Calculations with PET-OMat-S in UPET were carried out for 12 films that contain arsenic. The table lists the resulting mean nearest-neighbour distance and surface energy.

```
crystal             crystal structure    film  mean nearest-neighbour distance (Å)  surface energy (J/m²)
Ga2AsN(100)                    Pmn2_1   7.1 Å                               2.0609                   0.48
Al3AsP2(010)                     Imm2  11.8 Å                               2.3748                   0.89
ZnGeAs2(110)                    I-42d  10.2 Å                               2.4518                   0.56
AlTlAsP(010)                       Pm  14.6 Å                               2.4651                   0.41
AlGa2SbAs2(100)                  Imm2   8.3 Å                               2.5108                   0.53
Al4GaSb2As3(11-20)                R3m   6.2 Å                               2.5135                   0.58
NaFeAs(100)                    P4/nmm   3.9 Å                               2.5536                   0.65
NbAs(100)                      I4_1md   5.2 Å                               2.5912                   2.17
ZrHfAs4(100)                   Pmn2_1   3.7 Å                               2.5954                   0.81
In5Sb2AsP2(010)                    Cm   8.7 Å                               2.6366                   0.41
BaHfAs2(11-20)                   R-3m   4.0 Å                               2.7887                   0.48
SrCd2As2(10-11)                 P-3m1   3.4 Å                               2.7929                   0.44
```

Across these crystals, the surface energy gave no useful indication of the mean nearest-neighbour distance.